Calculated lattice parameter c and density of states near the Fermi level of crystals of the NiAs type

Below are the lattice parameter c and density of states near the Fermi level of 15 crystals of the NiAs type, as calculated using PW91 in SIESTA.

```
crystal	c (Å)	DOS within 0.2 eV of the Fermi level (states/eV per atom)
CoAs	5.05	0.730
AlRh	7.89	0.728
NiAs	5.08	0.623
MoN	5.69	0.493
NbP	6.72	0.440
ZrTe	7.96	0.430
IrSn	5.66	0.424
WN	5.81	0.409
PtSn	5.51	0.400
VN	5.17	0.392
SiGe	5.83	0.373
AlAg	8.95	0.343
LiAg	8.83	0.308
ZrN	5.52	0.278
SiC	4.79	0.125
```

At the top of the range for lattice parameter c is AlAg, with 8.95 Å. At the bottom is SiC, with 4.79 Å. Comparing lattice parameter c with density of states near the Fermi level across the table shows no obvious pattern. Although the lattice parameter c of AlRh (7.89 Å) is close to that of ZrTe (7.96 Å), their densities of states near the Fermi level differ markedly: 0.728 states/eV per atom against 0.430 states/eV per atom.